The table lists the electron affinity and minimum direct gap of 9 films with (100) faces that contain oxygen, calculated with HSE06 in VASP 6.6.1. All structures were first relaxed using PBEsol.

| crystal | crystal structure | film | electron affinity (eV) | minimum direct gap (eV) |
|---|---|---|---|---|
| TiSiO4(100) | Cmmm | 15.6 Å | 6.2 | 2.5 |
| AlIn2Cu3O6(100) | – | 14 Å, O at the surface | 5.3 | 1.6 |
| TiO2(100) | rutile | 11.5 Å | 5.0 | 3.7 |
| GaInO3(100) | C2/m | 12.7 Å | 4.3 | 3.5 |
| SiO2(100) | Pna2_1 | 10.2 Å | 4.0 | 4.0 |
| LiGaO2(100) | Pna2_1 | 8.1 Å | 3.2 | 3.6 |
| BaBiBrO2(100) | I4mm | 6.1 Å | 3.0 | 2.7 |
| HfTiO4(100) | Pmn2_1 | 3.9 Å | 2.8 | 5.9 |
| Ca4P2O(100) | I4/mmm | 8.9 Å | 1.9 | 1.3 |

The extremes of electron affinity are TiSiO4(100) with 6.2 eV and Ca4P2O(100) with 1.9 eV. The electron affinity and the minimum direct gap appear unrelated for these crystals.